Calculated defect formation energy and density of states near the Fermi level across carbon vacancies in crystals that contain carbon

Below are 13 carbon vacancies in crystals that contain carbon. For each one the table gives the defect formation energy and density of states near the Fermi level, as calculated with PBEsol in GPAW.

```
crystal    crystal structure                                                                              defect  defect formation energy (eV)  DOS within 0.4 eV of the Fermi level (states/eV per atom)
TiVRuC                 P-3m1                                           C vacancy (next to 6 V), cell of 31 atoms                          1.91                                                        0.8
Ti4C3                   C2/m  C vacancy (5-fold site), +3% biaxial strain in the (10-10) plane, cell of 27 atoms                          0.69                                                        0.7
Ti8C5                   R-3m                                           C vacancy (site 1 of 3), cell of 25 atoms                          2.86                                                        0.6
Ta2VC3                I4/mmm                                  C vacancy (next to 5 Ta and 1 V), cell of 29 atoms                          0.47                                                        0.5
TaSiC2                P6_3mc                                 C vacancy (next to 3 Si and 1 Ta), cell of 31 atoms                          1.77                                                        0.4
Ta2NbC3                P-3m1                                          C vacancy (next to 6 Ta), cell of 23 atoms                          0.70                                                        0.4
WSiC2                    R3m                                           C vacancy (3-fold site), cell of 27 atoms                          1.13                                                        0.3
HfTa2C3                 P2/m                                           C vacancy (site 3 of 4), cell of 23 atoms                          1.05                                                        0.3
ScTaC2              P6_3/mmc                                                         C vacancy, cell of 31 atoms                          0.45                                                        0.3
ZrHfC2                  Pmmn                                 C vacancy (next to 4 Hf and 2 Zr), cell of 31 atoms                          1.25                                                        0.2
ZrHfAl4C5                R3m                                           C vacancy (site 3 of 5), cell of 32 atoms                          1.33                                                        0.2
Si3C                    P3m1                                                         C vacancy, cell of 35 atoms                         -2.15                                                        0.2
LiB2C4                  Amm2                                           C vacancy (site 1 of 3), cell of 27 atoms                          2.18                                                        0.1
```

In this table, defect formation energy and density of states near the Fermi level show no clear relation to each other. The 3 crystals that contain silicon have a mean defect formation energy of 0.25 eV. The rest average 1.29 eV. The highest defect formation energy in the table belongs to the C vacancy in Ti8C5 (2.86 eV). The lowest defect formation energy belongs to the C vacancy in Si3C (-2.15 eV).

All defects are neutral, and their energies refer to atoms exchanged with the pure elements.